Calculations with TM in VASP yielded the extinction coefficient at 589 nm, reflectance at 589 nm, mean nearest-neighbour distance and minimum direct gap of 8 crystals that contain oxygen, which are listed below.

```
crystal           structure  extinction coefficient at 589 nm  reflectance at 589 nm (%)  mean nearest-neighbour distance (Å)  minimum direct gap (eV)
TiGeO3     cubic perovskite                             0.049                      32.38                               2.0934                      2.1
ZrGeO3     cubic perovskite                             0.270                      30.70                               2.2254                      1.8
HfGeO3     cubic perovskite                             0.263                      30.07                               2.2024                      1.8
GeSnO3     cubic perovskite                             0.000                      25.89                               2.1797                      2.4
ZrTiPb2O6            P4/mmm                             0.005                      25.37                               2.1530                      1.7
GeSiO3     cubic perovskite                             0.000                      23.36                               1.9372                      2.4
Sr2ZrTiO6            P4/mmm                             0.001                      17.88                               2.1481                      2.3
Ca2ZrTiO6            P4/mmm                             0.000                      17.66                               2.1211                      2.1
```

Among the crystals considered, TiGeO3 has the highest reflectance at 589 nm (32.38 %) and Ca2ZrTiO6 the lowest (17.66 %). Crystals with a higher extinction coefficient at 589 nm tend to have a higher reflectance at 589 nm as well. Not all crystals follow this pattern. The extinction coefficient at 589 nm is higher for Sr2ZrTiO6 (0.001) than for GeSnO3 (0.000), whereas the reflectance at 589 nm of Sr2ZrTiO6 (17.88 %) is lower than that of GeSnO3 (25.89 %). The present calculations give no indication of whether every crystal considered can be synthesised. Some exist only as hypothetical structures.